Computed values of mean nearest-neighbour distance, density and formation energy for crystals that contain niobium

In the following table I have gathered the mean nearest-neighbour distance, density and formation energy of 19 crystals that contain niobium, which were obtained from PBEsol calculations carried out in VASP 6.6.1.

```
crystal,structure,mean nearest-neighbour distance (Å),density (g/cm³),formation energy (eV/atom)
TiNbV2S8,Pm,2.2808,3.826,-0.8803
ScNbBr2N2,P-6m2,2.1907,5.053,-0.9030
LaY5Nb2O14,C2/m,2.0834,5.734,-3.4656
LiNbAlBiO6,Pm,1.9276,6.096,-2.3955
HfNb3Se8,Cmmm,2.5323,6.444,-0.7701
Ti2NbN3,Pmmm,2.1209,6.557,-1.7095
NbVC2,Imma,2.1285,7.001,-0.5245
Nb4CNO2,R-3m,2.1736,8.031,-1.3483
NbRe3Te4S4,R3m,2.4882,8.265,-0.5254
NbAl2Ni9,P4/mmm,2.4875,8.336,-0.4385
ZrNbPb2O6,R3m,2.1314,8.340,-2.3098
Nb4VRuN6,P3m1,2.1290,8.379,-0.9046
Ta3NbO8,Immm,2.0102,9.049,-2.6793
NbMo5N6,C2/m,2.1521,9.153,-0.7386
Hf3NbO8,P-4m2,2.0524,9.813,-3.3396
Nb3WMo3,R3m,2.6897,10.668,0.3097
TaNb2N3,P-3m1,2.1813,10.774,-1.1714
HfNbN2,Cm,2.1964,11.380,-1.6198
Ta2Nb2CN3,P3m1,2.1833,11.828,-1.1538
```

Of all the crystals in the table, Nb3WMo3 has the highest formation energy at 0.3097 eV/atom, while LaY5Nb2O14 has the lowest formation energy at -3.4656 eV/atom. In most cases, the crystals with a larger mean nearest-neighbour distance are also the ones whose formation energy is higher, so the two properties tend to rise together. Not all crystals fit this pattern, as the case of HfNbN2 and NbVC2 shows: the mean nearest-neighbour distance of HfNbN2 is larger (2.1964 Å against 2.1285 Å), while its formation energy is lower (-1.6198 eV/atom against -0.5245 eV/atom). The mean formation energy of the other crystals is -0.8484 eV/atom, while the 6 that contain oxygen reach a mean of -2.5897 eV/atom.